Crystals of three elements: Poisson's ratio, elastic constant C44 and formation energy

Calculated values of the Poisson's ratio, elastic constant C44 and formation energy for 8 crystals of three elements are collected in the table. The calculations used PET-OMat-S in UPET 0.3.1. Unlike the other columns, the mean atomic mass is not calculated but taken from the formula.

```
crystal       structure  Poisson's ratio  mean atomic mass (u)  C44 (GPa)  formation energy (eV/atom)
HfTiSi           P4/nmm            0.313                    85       73.9                     -0.7191
NdIrGe3            I4mm            0.326                   111       35.1                     -0.6544
Al6SbP5            P3m1            0.269                    37       35.1                     -0.5028
MgAuSb     half-Heusler            0.379                   114       19.0                     -0.3997
Co3Ge2S2           R-3m            0.252                    55       71.1                     -0.2858
Al2NiAu            P3m1            0.375                    77       48.7                     -0.1666
CoPtMo2          I4/mmm            0.304                   111      152.2                     -0.1410
Mg3Cu3Sb4         P-43m            0.429                    75        6.9                     -0.0046
```

Of all the crystals listed, CoPtMo2 has the highest elastic constant C44 (152.2 GPa) and Mg3Cu3Sb4 the lowest (6.9 GPa). In most cases, a crystal with a higher elastic constant C44 has a lower Poisson's ratio.

The tendency does not hold for HfTiSi and Al6SbP5: HfTiSi has the higher elastic constant C44, 73.9 GPa against 35.1 GPa, but a higher Poisson's ratio, 0.313 against 0.269. A second exception involves CoPtMo2 and Co3Ge2S2. CoPtMo2 has the higher elastic constant C44 (152.2 GPa against 71.1 GPa), yet its Poisson's ratio of 0.304 is higher than the 0.252 found for Co3Ge2S2.